Calculated band gap, formation energy, density and lattice parameter a of crystals of space group R-3c that contain oxygen

The table below lists the band gap, formation energy, density and lattice parameter a of 15 crystals of space group R-3c that contain oxygen, calculated with PBEsol in GPAW 26.7.0. Band gaps calculated with PBEsol are usually smaller than measured values.

\begin{tabular}{lrrrr}
\hline
crystal & band gap (eV) & formation energy (eV/atom) & density (g/cm³) & a (Å) \\
\hline
TiBiO3 & 0.000 & -2.10 & 8.49 & 5.7119 \\
AgSbO3 & 0.000 & -0.95 & 7.74 & 5.5119 \\
LaCuO3 & 0.000 & -2.06 & 7.30 & 5.4988 \\
BaSnO3 & 0.849 & -2.30 & 7.20 & 5.8314 \\
Zr3O & 0.000 & -1.50 & 6.92 & 5.5864 \\
LuBO3 & 4.978 & -3.11 & 6.92 & 4.9154 \\
AgPO3 & 0.000 & -0.81 & 6.80 & 5.0450 \\
NbCuO3 & 0.335 & -1.95 & 6.23 & 5.1527 \\
YAlO3 & 5.014 & -3.39 & 5.39 & 5.2652 \\
Y2O3 & 4.425 & -3.63 & 5.28 & 5.7431 \\
Ti2O3 & 0.000 & -2.99 & 4.67 & 5.0494 \\
ZnCO3 & 3.648 & -1.49 & 4.47 & 4.6562 \\
ZnSiO3 & 2.405 & -1.92 & 4.43 & 5.0290 \\
FeCO3 & 0.000 & -1.21 & 4.08 & 4.6707 \\
CaCO3 & 5.042 & -2.34 & 2.73 & 4.9998 \\
\hline
\end{tabular}

As a general tendency, rather than a rule, the crystals with a larger lattice parameter a are also those with a higher density. The tendency does not hold for Y2O3 and LuBO3. The lattice parameter a is 5.7431 Å for Y2O3 and 4.9154 Å for LuBO3, but the density of Y2O3, 5.28 g/cm³, is lower than the 6.92 g/cm³ of LuBO3. The largest lattice parameter a in the table belongs to BaSnO3, at 5.8314 Å, while the smallest is that of ZnCO3, at 4.6562 Å.